## Crystals of space group P6_3mc that contain sulfur: formation energy, density and volume per atom

The following values are calculated, not measured: formation energy, density and volume per atom for 11 crystals of space group P6_3mc that contain sulfur, obtained with PET-OMAD-S in UPET.

```json
[
  {"crystal": "HgS", "formation energy (eV/atom)": -0.19, "density (g/cm³)": 7.629, "volume per atom (Å³)": 25.319},
  {"crystal": "CdHgS2", "formation energy (eV/atom)": -0.41, "density (g/cm³)": 6.258, "volume per atom (Å³)": 25.019},
  {"crystal": "ZnHgS2", "formation energy (eV/atom)": -0.47, "density (g/cm³)": 6.204, "volume per atom (Å³)": 22.087},
  {"crystal": "BeHgS2", "formation energy (eV/atom)": -0.52, "density (g/cm³)": 5.950, "volume per atom (Å³)": 19.097},
  {"crystal": "Cd2SeS", "formation energy (eV/atom)": -0.59, "density (g/cm³)": 5.283, "volume per atom (Å³)": 26.394},
  {"crystal": "Zn2SeS", "formation energy (eV/atom)": -0.74, "density (g/cm³)": 4.834, "volume per atom (Å³)": 20.764},
  {"crystal": "MgHgS2", "formation energy (eV/atom)": -0.80, "density (g/cm³)": 5.028, "volume per atom (Å³)": 23.864},
  {"crystal": "ZnS", "formation energy (eV/atom)": -0.83, "density (g/cm³)": 4.208, "volume per atom (Å³)": 19.226},
  {"crystal": "Na6ZnS4", "formation energy (eV/atom)": -1.06, "density (g/cm³)": 2.355, "volume per atom (Å³)": 21.252},
  {"crystal": "K6ZnS4", "formation energy (eV/atom)": -1.10, "density (g/cm³)": 2.308, "volume per atom (Å³)": 28.008},
  {"crystal": "MgS", "formation energy (eV/atom)": -1.42, "density (g/cm³)": 2.076, "volume per atom (Å³)": 22.544}
]
```

The largest volume per atom in the table belongs to K6ZnS4 (28.008 Å³), and the smallest to BeHgS2 (19.097 Å³). The volume per atom does not follow the density in any recognisable pattern here. Dividing the mean atomic mass (in u) by the volume per atom (in Å³) and multiplying by 1.6605 gives the density in g/cm³.